Calculated minimum optical phonon frequency, band gap and mean nearest-neighbour distance of crystals that contain sulfur

We calculated the minimum optical phonon frequency, band gap and mean nearest-neighbour distance of 10 crystals that contain sulfur with PBE+D3(BJ), using the unnamed code, and collected the results in this table.

```
crystal	structure	min. optical phonon at Γ (cm⁻¹)	band gap (eV)	mean nearest-neighbour distance (Å)
Hf2Se3S	P3m1	23.8	0.282	2.626
TaSn2SeS5	Cm	50.9	0.000	2.492
WMoTeS3	P3m1	30.7	0.495	2.461
Pt3Se4S2	C2/m	98.1	0.000	2.458
TiNbS4	P-6m2	26.4	0.000	2.447
NbWS4	P-6m2	27.9	0.000	2.436
W4SeS7	P3m1	19.7	0.743	2.419
W3MoSeS7	P3m1	19.7	0.552	2.417
WMoS4	P-3m1	22.1	0.781	2.404
ZnSiCS	R3m	114.4	0.000	1.953
```

There is a general tendency here: the minimum optical phonon frequency is mostly lower where the band gap is larger. WMoTeS3 and TiNbS4 go against the trend. With 0.495 eV against 0.000 eV, WMoTeS3 has the larger band gap, yet its minimum optical phonon frequency of 30.7 cm⁻¹ is higher than the 26.4 cm⁻¹ of TiNbS4. The 3 crystals that contain molybdenum have a mean band gap of 0.609 eV, the others one of 0.146 eV.